**Table of volume per atom and formation energy for crystals of space group P3m1**

We calculated the volume per atom and formation energy of 12 crystals of space group P3m1 with PBE+D3(BJ), using VASP 6.6.1, and the results are given below.

```
crystal      volume per atom (Å³)  formation energy (eV/atom)
CdIBr                      32.154                       -0.95
Bi5AsTe3Se3                29.875                       -0.19
In2Au3SnBi3                26.278                       -0.09
ZrPt2Te5Se                 25.251                       -0.61
Ga6In2Se5S3                24.491                       -0.57
NbSn3Se6S2                 23.682                       -0.49
Mo2Sn2Se7S                 21.843                       -0.31
HfTaVSe6                   21.368                       -0.90
Mo2TeSe3                   20.764                       -0.56
TaWSn2S8                   19.920                       -0.57
Ta2W2Se3S5                 18.989                       -0.91
Si2GeC                     15.051                        0.35
```

For volume per atom, the extremes were CdIBr at 32.154 Å³ and Si2GeC at 15.051 Å³. No clear relation between formation energy and volume per atom showed up in this table. The mean volume per atom was 20.092 Å³ for the 3 crystals that contain tantalum, against 24.377 Å³ for the rest.